# Results for films that contain tin: mean nearest-neighbour distance and surface energy

The table covers 17 films that contain tin. Their mean nearest-neighbour distance and surface energy were obtained from calculations with MACE-MPA-0 in MACE 0.3.16.

| crystal | crystal structure | film | mean nearest-neighbour distance (Å) | surface energy (J/m²) |
|---|---|---|---|---|
| TiSnO4(100) | I-4m2 | 7.7 Å | 1.94 | 0.624 |
| MgSn2O5(001) | Cmcm | 15.3 Å | 2.02 | 1.552 |
| ZnSnAs2(110) | I-42d | 6.2 Å | 2.52 | 0.513 |
| HfNiSn(110) | half-Heusler | 4.3 Å | 2.54 | 1.577 |
| Ni2CuSn(100) | Ama2 | 8.6 Å | 2.56 | 1.190 |
| CoSn(10-10) | P6/mmm | 14.9 Å | 2.57 | 1.407 |
| Si2Sn(110) | I4/mmm | 9.4 Å | 2.63 | 0.481 |
| CuAuSn2(11-20) | P-6m2 | 10.8 Å | 2.66 | 0.593 |
| Cu2AgSn(010) | P2_1/m | 6.7 Å | 2.68 | 0.668 |
| Sn3Se2S(10-10) | P-3m1 | 7.2 Å | 2.76 | 0.209 |
| AuSn(10-10) | NiAs type | 15.3 Å | 2.84 | 0.489 |
| CdAuSn8(010) | C222 | 5.9 Å | 2.89 | 0.342 |
| CdSnTe2(11-20) | R-3m | 6.7 Å | 2.95 | 0.304 |
| SnPb2Se3(100) | I4/mmm | 6.4 Å | 2.97 | 0.408 |
| SnSb(110) | rock salt | 17.2 Å | 2.98 | 0.287 |
| InSn(10-10) | NiAs type | 12.0 Å | 3.08 | 0.287 |
| BaSn(100) | Cmcm | 8.1 Å | 3.27 | 0.583 |

Where the mean nearest-neighbour distance is larger, the surface energy is usually lower. BaSn(100) and Sn3Se2S(10-10) do not follow this: BaSn(100) has the larger mean nearest-neighbour distance (3.27 Å against 2.76 Å), but its surface energy is higher (0.583 J/m² against 0.209 J/m²).

Cu2AgSn(010) and ZnSnAs2(110) also depart from the trend. The mean nearest-neighbour distance of Cu2AgSn(010) is larger, 2.68 Å compared with 2.52 Å, but its surface energy of 0.668 J/m² is higher than the 0.513 J/m² of ZnSnAs2(110). Of all entries, the mean nearest-neighbour distance is largest for BaSn(100), at 3.27 Å, and smallest for TiSnO4(100), at 1.94 Å. The mean nearest-neighbour distance of ZnSnAs2(110) (2.52 Å) is close to that of HfNiSn(110) (2.54 Å). Their surface energies, 0.513 J/m² and 1.577 J/m², are not.